**Crystals of space group Fmm2: mean nearest-neighbour distance, formation energy and density**

The mean nearest-neighbour distance, formation energy and density in this table were calculated for 9 crystals of space group Fmm2 with r2SCAN. The calculations were run in VASP.

```
crystal	mean nearest-neighbour distance (Å)	formation energy (eV/atom)	density (g/cm³)
K2Sr8Si3S5	2.863	-1.1689	3.1
NbAl5AgW2	2.624	-0.0020	8.1
Rb2Sr8Si3S5	2.861	-1.1400	3.3
Cs2Sr8Si3S5	2.867	-1.1156	3.4
BaAg2GeSe2S2	2.500	-0.8855	5.3
Ga4GeSb2Te	2.537	-0.2167	5.4
PtRu7	2.646	0.0152	13.6
GaAgHg2Se2S2	2.433	-0.3955	6.5
Ta10Si3Ge3	2.597	-0.5130	13.5
```

PtRu7 shows the highest formation energy in the table (0.0152 eV/atom), while the lowest belongs to K2Sr8Si3S5 (-1.1689 eV/atom). Where the formation energy is higher, the density is mostly higher as well. For Ga4GeSb2Te (formation energy -0.2167 eV/atom, density 5.4 g/cm³) and Ta10Si3Ge3 (formation energy -0.5130 eV/atom, density 13.5 g/cm³), the tendency fails: the higher formation energy belongs to Ga4GeSb2Te, yet its density is lower. Averaged over the 3 crystals that contain strontium, the formation energy is -1.1415 eV/atom, compared with -0.3329 eV/atom for the rest.